The work function and mean nearest-neighbour distance shown for these 10 films with (100) faces are calculated values, obtained with PBEsol in GPAW.

\begin{tabular}{lrrrr}
\hline
crystal & crystal structure & film & work function (eV) & mean nearest-neighbour distance (Å) \\
\hline
MgPb(100) & Pmma & 13.3 Å & 3.835 & 3.1713 \\
Al2Ga(100) & C2/m & 21.0 Å & 4.127 & 2.8283 \\
V2AlGa4(100) & – & 9 Å, Al at the surface & 4.229 & 2.5846 \\
Al3InAs4(100) & I4/mmm & 5.4 Å & 4.934 & 2.5791 \\
Cu2GeTe3(100) & Imm2 & 8.5 Å & 4.922 & 2.5311 \\
CaMn2Ge2(100) & I4/mmm & 3.9 Å & 4.000 & 2.5171 \\
AlCuRu2(100) & Pmn2\_1 & 4.3 Å & 4.832 & 2.4878 \\
Cs2LiVS4(100) & Fddd & 4.4 Å & 3.743 & 2.4671 \\
CoPdGe(100) & P4/nmm & 3.6 Å & 4.737 & 2.4139 \\
YCo2Ge2(100) & I4/mmm & 5.9 Å & 4.234 & 2.4080 \\
\hline
\end{tabular}

Set against each other, the work functions and mean nearest-neighbour distances of these crystals scatter without a clear pattern. The largest mean nearest-neighbour distance in the table belongs to MgPb(100), at 3.1713 Å, and the smallest mean nearest-neighbour distance to YCo2Ge2(100), at 2.4080 Å.